The following table gathers calculated maximum gap near the Fermi level, distance to the site's neighbours and change in volume per atom for 8 point defects in crystals that contain tin. The calculations were performed in VASP 6.6.1 at the rev-vdW-DF2 level.

| crystal | crystal structure | defect | max. gap near the Fermi level (eV) | mean distance to neighbours (Å) | change in volume (%) |
|---|---|---|---|---|---|
| BaSnF4 | P4/nmm | Pb-doped, cell of 24 atoms | 3.363 | 2.339 | 0.4 |
| SnCl2 | Pnma | 25% Bi | 1.971 | 3.042 | 4.6 |
| SnPS3 | R-3 | Tl-doped, cell of 30 atoms | 1.212 | 3.232 | −0.2 |
| SnS2 | CdI2 type | Te-doped, cell of 27 atoms | 0.896 | 2.878 | 2.8 |
| SnSe2 | CdI2 type | Pd-doped, cell of 27 atoms | 0.381 | 2.557 | −1.9 |
| Sn2Se3S | P2_1/m | 12.5% In | 0.282 | 2.740 | −2.1 |
| SnSeS | P3m1 | 12.5% Al | 0.231 | 2.501 | −4.3 |
| SnBiSbTe4 | R3m | Ge-doped, cell of 28 atoms | 0.205 | 3.067 | −2.2 |

- Of the crystals in the table, SnCl2 with 25% Bi has the largest change in volume per atom, at 4.6 %, and SnSeS with 12.5% Al the smallest, at −4.3 %.
- On the whole, crystals with a larger maximum gap near the Fermi level also have a larger change in volume per atom, though the tendency is not without exceptions.
- Compare Pb-doped BaSnF4 with SnCl2 with 25% Bi. With 3.363 eV against 1.971 eV, Pb-doped BaSnF4 has a larger maximum gap near the Fermi level, yet its change in volume per atom of 0.4 % is smaller than the 4.6 % of SnCl2 with 25% Bi.
- The 3 crystals that contain selenium have a mean change in volume per atom of −2.8 %, the remainder one of 1.1 %.